Crystals of space group R3m that contain arsenic: lattice parameter a, c-axis lattice thermal conductivity at 300 K and band gap

This exercise uses 14 crystals of space group R3m that contain arsenic. Their lattice parameter a, c-axis lattice thermal conductivity at 300 K and band gap come from calculations with r2SCAN in the unnamed code.

| crystal | a (Å) | c-axis lattice thermal conductivity at 300 K (W/(m K)) | band gap (eV) |
|---|---|---|---|
| B5SbAs3P | 3.4191 | 86 | 0.635 |
| GaAl3As4 | 4.0137 | 33 | 1.698 |
| Ga7As6P | 3.9855 | 28 | 1.090 |
| Ga3AlAs4 | 4.0101 | 28 | 1.170 |
| Ga5As3P2 | 3.9458 | 27 | 1.349 |
| AlGa4As5 | 4.0093 | 25 | 1.128 |
| Ga3B2As5 | 3.7640 | 19 | 0.300 |
| AlIn4As2P3 | 4.1696 | 16 | 0.832 |
| AlGaIn2As4 | 4.1634 | 15 | 0.438 |
| AlGa3InAs5 | 4.0697 | 13 | 0.527 |
| AlIn4As5 | 4.2583 | 13 | 0.417 |
| Al2GaIn2As5 | 4.1320 | 11 | 0.628 |
| In5Sb4As | 4.5760 | 10 | 0.000 |
| In5SbAs3P | 4.3541 | 10 | 0.000 |

The mean c-axis lattice thermal conductivity at 300 K is 13 W/(m K) for the 7 crystals that contain indium. For the others it is 35 W/(m K). Sort the crystals by c-axis lattice thermal conductivity at 300 K. The lattice parameter a then mostly falls. So a higher c-axis lattice thermal conductivity at 300 K tends to mean a smaller lattice parameter a. Not every pair follows the trend. Take GaAl3As4 and Ga3B2As5, with a c-axis lattice thermal conductivity at 300 K of 33 W/(m K) and 19 W/(m K). The lattice parameter a values are 4.0137 Å and 3.7640 Å. So the lattice parameter a of GaAl3As4 is larger, against the trend.

The calculations say nothing about whether each crystal can actually be made. Some of them exist only on paper.